### Sheets that contain sulfur and their calculated ionisation energy and electron affinity

The ionisation energy and electron affinity of the 19 sheets that contain sulfur in the following table are calculated values, obtained with HSE06 as implemented in VASP. The geometries were taken from an earlier relaxation with PBEsol.

| crystal | ionisation energy (eV) | electron affinity (eV) |
|---|---|---|
| HfSnSe3S | 6.4 | 6.202 |
| Hf3SnS8 | 7.1 | 6.107 |
| Zr2Sn2SeS7 | 7.1 | 6.046 |
| TiSn2S6 | 6.9 | 5.515 |
| Ti2SeS3 | 6.7 | 5.483 |
| Ge5SnSe8S4 | 6.2 | 5.417 |
| ZrTiSnS6 | 6.9 | 5.302 |
| GeSnBi4S8 | 6.1 | 5.060 |
| Hf2PtSnS8 | 6.8 | 5.048 |
| Zr3Se2S4 | 6.4 | 4.991 |
| Zr8Te3SeS12 | 5.5 | 4.967 |
| BiSbS3 | 6.2 | 4.942 |
| BiSBr | 7.3 | 4.861 |
| GaS | 6.8 | 3.438 |
| W3Se2S4 | 5.8 | 3.422 |
| GeS | 4.8 | 2.941 |
| SnS | 4.8 | 2.853 |
| SnPbSeS | 4.5 | 2.807 |
| Pb2SO | 4.7 | 2.733 |

Among the entries, BiSBr has the highest ionisation energy at 7.3 eV, while SnPbSeS has the lowest, at 4.5 eV. The ionisation energy and the electron affinity tend to rise together: where the ionisation energy is higher, the electron affinity is mostly larger too. This is not without exceptions. BiSBr, whose ionisation energy of 7.3 eV is higher than that of HfSnSe3S (6.4 eV), has an electron affinity of 4.861 eV, which is smaller than the 6.202 eV of HfSnSe3S. A mean ionisation energy of 6.8 eV is found for the 3 crystals that contain titanium, against 6.0 eV for all other entries.